**Nitrogen interstitials: maximum shift of a host atom and defect formation energy**

Below are the maximum shift of a host atom and defect formation energy of 11 nitrogen interstitials, all computed with PET-OMat-S using UPET.

```
crystal     crystal structure                                                                     defect  max. shift of a host atom (Å)  defect formation energy (eV)
AlGaIn4N6                  Cm                                           N interstitial, cell of 37 atoms                            0.6                          2.75
HfH2                   I4/mmm                                           N interstitial, cell of 25 atoms                            0.1                         −0.78
Hf4CN3                  Pm-3m                                           N interstitial, cell of 33 atoms                            0.2                          2.94
NiPdSi2                Pmn2_1                                           N interstitial, cell of 33 atoms                            0.7                          1.08
Ni                       R-3m  N interstitial, +1.6% biaxial strain in the (111) plane, cell of 28 atoms                            0.1                          0.36
GaBSbN                   P3m1                                           N interstitial, cell of 37 atoms                            0.8                          0.46
ZrSi2                    Fddd                                           N interstitial, cell of 37 atoms                            0.3                          0.32
Sc2AlIn2N5                R3m                                           N interstitial, cell of 41 atoms                            0.5                          3.07
Au                        fcc                                           N interstitial, cell of 28 atoms                            0.1                          3.90
Mo                        bcc                                           N interstitial, cell of 33 atoms                            0.3                          0.36
W2B                    I4/mcm    N interstitial, −2% biaxial strain in the (001) plane, cell of 25 atoms                            0.3                          2.38
```

The defect formation energy says little about the maximum shift of a host atom in this set of crystals. At 3.90 eV, the defect formation energy of the N interstitial in Au is the highest in the table. At −0.78 eV, that of the N interstitial in HfH2 is the lowest. Only neutral defects are considered, and the pure elements serve as the source and sink for exchanged atoms.